**Computed mean nearest-neighbour distance and formation energy for a set of crystals that contain gold**

The table below lists the mean nearest-neighbour distance and formation energy of 17 crystals that contain gold, as calculated with PET-OMat-S in UPET. Mean atomic masses were derived from the formulas and are not outputs of the calculations.

```
crystal       structure  mean atomic mass (u)  mean nearest-neighbour distance (Å)  formation energy (eV/atom)
Zr2InAu2         P4/mbm                   138                                2.821                     -0.5083
BaTiAl4Au4         P4mm                   108                                2.682                     -0.4168
Hf2Ti2ZnAu           Cm                   119                                2.840                     -0.2863
BaTaAl4Au4         P4mm                   121                                2.660                     -0.2706
ZnAu2SnSe4        I-42m                   112                                2.562                     -0.2481
AgAuPdSn         Pmn2_1                   132                                2.903                     -0.2223
In2NiAu            P2/m                   121                                2.699                     -0.1614
Mn2AuSi          P4/mmm                    84                                2.535                     -0.1206
InCuAu2          I4/mmm                   143                                2.879                     -0.0889
In2CoAuSn6           C2                   120                                2.718                     -0.0847
Au2Bi       cubic Laves                   201                                3.021                     -0.0662
AgAu2              Cmcm                   167                                2.929                     -0.0630
GaAuAsP            Pmm2                    93                                2.406                     -0.0446
Cd6AgAu            R-3m                   122                                2.967                     -0.0232
Cu7Ag2Au3         P-4m2                   104                                2.676                     -0.0086
Cu5Au4Sn3          P3m1                   122                                2.741                      0.0360
CuAuPtRu           Pmm2                   139                                2.682                      0.1405
```

When the crystals are compared in pairs, the one with the higher mean atomic mass usually also has the larger mean nearest-neighbour distance. A counterexample is CuAuPtRu, whose mean atomic mass (139 u) is higher than that of Hf2Ti2ZnAu (119 u) but whose mean nearest-neighbour distance (2.682 Å) is smaller than the value for Hf2Ti2ZnAu (2.840 Å). The smallest mean nearest-neighbour distance was calculated for GaAuAsP, 2.406 Å, whereas Au2Bi reaches the largest mean nearest-neighbour distance in the set, 3.021 Å.